Germanium-doped crystals, with substitution energy and maximum gap near the Fermi level

Below are 16 germanium-doped crystals, each with its substitution energy and maximum gap near the Fermi level as calculated with PBEsol in VASP 6.6.1.

| crystal | crystal structure | defect | substitution energy (eV) | max. gap near the Fermi level (eV) |
|---|---|---|---|---|
| Y2Si2O7 | C2/m | Ge-doped, cell of 33 atoms | 3.555 | 4.682 |
| LaYAl2O6 | R32 | Ge-doped, cell of 40 atoms | 6.566 | 4.431 |
| SiO2 | P4_2/mnm | Ge-doped, cell of 24 atoms | 3.363 | 4.413 |
| SiN2 | Pa-3 | Ge-doped, cell of 24 atoms | 2.600 | 4.204 |
| NaAlO2 | R-3m | Ge-doped, cell of 64 atoms | 5.765 | 3.784 |
| Al2O3 | C2/m | Ge-doped, cell of 60 atoms | 5.641 | 2.990 |
| YVO4 | I4_1/amd | Ge-doped, cell of 36 atoms | 5.101 | 2.897 |
| GaHO2 | Pmn2_1 | Ge-doped, cell of 32 atoms | 2.427 | 2.654 |
| SnSiO4 | P-42_1m | Ge-doped, cell of 24 atoms | -0.190 | 2.164 |
| Ga5AsP4 | Cm | Ge-doped, cell of 30 atoms | 1.609 | 1.141 |
| GaAlP2 | Pmc2_1 | Ge-doped, cell of 32 atoms | 2.032 | 1.052 |
| AlAs | wurtzite | Ge-doped, cell of 48 atoms | 1.638 | 1.006 |
| CdSiP2 | I-42d | Ge-doped, cell of 40 atoms | 1.573 | 0.672 |
| Al3Ga2InN6 | P3m1 | Ge-doped, cell of 36 atoms | 1.750 | 0.368 |
| Sc3InN4 | I4/mmm | Ge-doped, cell of 32 atoms | 0.531 | 0.364 |
| Sn3N4 | P31c | Ge-doped, cell of 28 atoms | -0.657 | 0.350 |

Crystals with a larger maximum gap near the Fermi level mostly have a higher substitution energy too. Compare Ge-doped SnSiO4 and Ge-doped Al3Ga2InN6. The maximum gap near the Fermi level of Ge-doped SnSiO4 is larger, 2.164 eV against 0.368 eV, but its substitution energy is lower: -0.190 eV against 1.750 eV. Defect energies refer to neutral defects, with atoms exchanged against the pure elements.